**Density, density of states near the Fermi level and mean nearest-neighbour distance of crystals of space group Cm**

We calculated the density, density of states near the Fermi level and mean nearest-neighbour distance of 11 crystals of space group Cm. The method was rev-vdW-DF2, and the runs were done in VASP.

| crystal | density (g/cm³) | DOS within 0.2 eV of the Fermi level (states/eV per atom) | mean nearest-neighbour distance (Å) |
|---|---|---|---|
| ZrPt2Te3Se3 | 8.154 | 0.3 | 2.6142 |
| Cu3PbO4 | 7.462 | 0.3 | 1.9718 |
| Pt2AsPSe6 | 7.097 | 0.6 | 2.4303 |
| Nb2PdSe3S3 | 5.633 | 0.2 | 2.4535 |
| TiMoSnTe6 | 6.924 | 0.5 | 2.7806 |
| AlB4SbN4 | 3.005 | 0.1 | 1.5511 |
| CuSnO2 | 6.028 | 0.3 | 1.9657 |
| CrFeCl4 | 3.286 | 0.6 | 2.4174 |
| AlBSbN | 4.572 | 0.3 | 1.8733 |
| NbWSe4 | 7.798 | 0.5 | 2.5576 |
| MoPbSe2S2 | 6.369 | 0.4 | 2.5271 |

In the table, TiMoSnTe6 has the largest mean nearest-neighbour distance. That value is 2.7806 Å. At the other end sits AlB4SbN4, with 1.5511 Å. The density and the mean nearest-neighbour distance tend to move together. A higher density usually comes with a larger mean nearest-neighbour distance. There can be exceptions. Cu3PbO4 and Nb2PdSe3S3 break the pattern. The density of Cu3PbO4 is higher: 7.462 g/cm³ against 5.633 g/cm³. But its mean nearest-neighbour distance is smaller: 1.9718 Å against 2.4535 Å. The same thing happens with Pt2AsPSe6 and MoPbSe2S2. Pt2AsPSe6 has a density of 7.097 g/cm³, and MoPbSe2S2 has 6.369 g/cm³. That gives Pt2AsPSe6 the higher density. But in mean nearest-neighbour distance it is 2.4303 Å against 2.5271 Å, so Pt2AsPSe6's mean nearest-neighbour distance is smaller. Whether all of these crystals can be made is a separate question. Calculations like these do not answer it. Some of the crystals exist only on paper.